### Poisson's ratio, density of states near the Fermi level and transverse speed of sound of crystals of space group P2_13

In the table below, 6 crystals of space group P2_13 are listed together with their Poisson's ratio, density of states near the Fermi level and transverse speed of sound, which were calculated with PBEsol using VASP 6.6.1.

| crystal | Poisson's ratio | DOS within 0.2 eV of the Fermi level (states/eV per atom) | transverse speed of sound (km/s) |
|---|---|---|---|
| GaPt | 0.359 | 0.21 | 2.0 |
| ReSi | 0.329 | 0.65 | 2.8 |
| AlPd | 0.312 | 0.27 | 3.0 |
| AlRu | 0.319 | 0.76 | 3.3 |
| TcSi | 0.301 | 0.71 | 3.8 |
| AlCo | 0.281 | 0.78 | 3.9 |

AlCo is found to have the highest density of states near the Fermi level in the table (0.78 states/eV per atom), while GaPt has the lowest (0.21 states/eV per atom). A higher density of states near the Fermi level tends to go with a higher transverse speed of sound in this table. An exception is found in ReSi and AlPd: ReSi has the higher density of states near the Fermi level of the two (0.65 states/eV per atom against 0.27 states/eV per atom), yet its transverse speed of sound is lower than that of AlPd (2.8 km/s against 3.0 km/s).